I calculated the mean nearest-neighbour distance, surface energy and work function of 10 films that contain barium with PBEsol in Quantum ESPRESSO and list the results in the table below.

| crystal | crystal structure | film | mean nearest-neighbour distance (Å) | surface energy (J/m²) | work function (eV) |
|---|---|---|---|---|---|
| BaSi2(11-20) | P6/mmm | 10.3 Å | 2.7208 | 0.5 | 3.12 |
| BaNiAgP2(100) | I-4m2 | 4.1 Å | 2.4211 | 0.7 | 4.40 |
| Ba2SrSi6(11-20) | P-3m1 | 4.0 Å | 2.6765 | 0.8 | 3.58 |
| BaCa(110) | CsCl type | 19.6 Å | 3.9318 | 0.4 | 2.48 |
| BaTl2(11-20) | P6_3/mmc | 10.5 Å | 3.2688 | 0.6 | 3.57 |
| BaSr(010) | Cmmm | 16.8 Å | 4.0920 | 0.4 | 2.62 |
| Ba3NaN(11-20) | P6_3/mmc | 16.7 Å | 2.9823 | 0.3 | 2.54 |
| BaPtSi(001) | P2_13 | 6.6 Å | 2.5602 | 1.1 | 3.19 |
| Ba2CuO3(010) | Immm | 4.1 Å | 2.1085 | 0.7 | 2.96 |
| Ba2LiOsO6(110) | Fm-3m | 8.6 Å | 2.0545 | 0.7 | 4.20 |

BaPtSi(001) shows the highest surface energy in the table, 1.1 J/m², while Ba3NaN(11-20) shows the lowest, 0.3 J/m². As a rule, though not without exceptions, the crystals with a higher surface energy are also those whose work function is larger.

An exception: BaPtSi(001) has a higher surface energy than BaNiAgP2(100) (1.1 J/m² against 0.7 J/m²), yet its work function of 3.19 eV is smaller than the 4.40 eV of BaNiAgP2(100). The 3 crystals that contain silicon have a mean surface energy of 0.8 J/m², against 0.5 J/m² for the rest.